# Data on films that contain sulfur: band gap, electron affinity and ionisation energy

The table below lists the band gap, electron affinity and ionisation energy of 12 films that contain sulfur, all calculated with LDA in CP2K. Before these calculations, all structures were relaxed with PBE.

```
crystal,crystal structure,film,band gap (eV),electron affinity (eV),ionisation energy (eV)
Ga2SeS2(100),Imm2,3.7 Å,2.308,3.7,6.1
ZnHg4S5(11-20),R3m,6.2 Å,1.035,4.8,5.9
ZnS(11-20),R3m,3.8 Å,2.950,3.3,6.3
Zn4TeSeS2(010),Cm,10.1 Å,1.774,4.0,5.7
Na2SO4(001),Fddd,6.2 Å,4.338,2.8,7.2
GaCuSeS(010),Cc,11.7 Å,0.885,4.5,5.3
Cd4HgS5(11-20),R3m,4.2 Å,1.824,4.3,6.1
Cd3SeS2(11-20),P3m1,8.5 Å,1.406,4.6,6.0
In2CS(11-20),R3m,7.7 Å,0.482,4.7,5.2
ZnCd3Se2S2(010),Cm,4.2 Å,2.070,4.0,6.1
Na2S(010),Pnma,10.8 Å,1.555,2.7,4.3
ZnCd2SeS2(11-20),P3m1,8.3 Å,1.534,4.5,6.0
```

At one end of the range stands ZnHg4S5(11-20), whose electron affinity of 4.8 eV is the largest in the table, and at the other end Na2S(010), with 2.7 eV. In general, a larger band gap goes along with a smaller electron affinity in this set. This is not without exceptions. Ga2SeS2(100), whose band gap of 2.308 eV is larger than that of Na2S(010) (1.555 eV), has an electron affinity of 3.7 eV, which is larger than the 2.7 eV of Na2S(010). Na2S(010) and ZnCd2SeS2(11-20) nearly match in band gap, at 1.555 eV and 1.534 eV, but not in electron affinity, where they give 2.7 eV and 4.5 eV.